# Point defects in crystals that contain oxygen: maximum atomic spin moment and maximum gap near the Fermi level

The following table gives calculated values for the maximum atomic spin moment and maximum gap near the Fermi level of 12 point defects in crystals that contain oxygen. All values come from PBEsol calculations performed in VASP 6.6.1.

```
crystal      crystal structure                                                               defect  max. spin moment of an atom (μB)  max. gap near the Fermi level (eV)
Ba2TaAlO6                Fm-3m                                           Zn-doped, cell of 40 atoms                               0.1                                3.40
TaNbAl2N4O2                 P1                                           Si-doped, cell of 30 atoms                               0.2                                0.59
LaTaO4                  Cmc2_1                                                              6.25% P                               0.3                                1.58
Y2TaNbO8                    C2                                            P-doped, cell of 24 atoms                               0.3                                0.89
ZrHfO4                      Pc                                           Cu-doped, cell of 24 atoms                               0.4                                3.34
Zr3GeO8                  I-42m                           Zr vacancy (8-fold site), cell of 47 atoms                               0.4                                3.78
Ba2HfTiO6                 Pmm2                                                              8.33% N                               0.5                                1.25
HfO2                    Pca2_1                                                              6.25% N                               0.5                                2.95
SnO2                  P4_2/mnm  Sn vacancy, +2% biaxial strain in the (001) plane, cell of 23 atoms                               0.5                                1.05
CaAl2O4                 P2_1/m                                           Ti-doped, cell of 56 atoms                               0.7                                3.71
AlGaO3                    C2/m                                                             16.7% Ti                               0.8                                3.39
Al3GaO6                     R3                                           Er-doped, cell of 40 atoms                               2.9                                2.33
```

No clear relation between the maximum gap near the Fermi level and the maximum atomic spin moment appears in this table.